**Results for films with (111) faces: density of states near the Fermi level, mean nearest-neighbour distance and surface energy**

In the table I have put together the density of states near the Fermi level, mean nearest-neighbour distance and surface energy of 9 films with (111) faces. I calculated every value myself in GPAW at the PBEsol level.

```
crystal,crystal structure,film,DOS within 0.2 eV of the Fermi level (states/eV per atom),mean nearest-neighbour distance (Å),surface energy (J/m²)
NbCo3(111),Cu3Au type,12.4 Å,1.4,2.49,3.01
Nb(111),bcc,12.3 Å,1.1,2.70,2.61
Ta(111),bcc,10.4 Å,1.1,2.72,2.98
Mo(111),bcc,6.3 Å,1.1,2.59,3.48
TaRu3(111),Cu3Au type,8.9 Å,1.0,2.62,2.63
SrBi3(111),Cu3Au type,8.6 Å,0.6,3.44,0.45
Ga2Au(111),antifluorite,3.5 Å,0.4,2.56,0.70
Ag(111),fcc,14.0 Å,0.3,2.85,0.99
LaB6(111),Pm-3m,11.9 Å,0.1,1.83,1.80
```

Crystals with a higher density of states near the Fermi level mostly have a higher surface energy as well, though this is a tendency and not a strict rule. For SrBi3(111) and LaB6(111), the relation is reversed. The density of states near the Fermi level of SrBi3(111) is higher (0.6 states/eV per atom against 0.1 states/eV per atom), but its surface energy is lower (0.45 J/m² against 1.80 J/m²).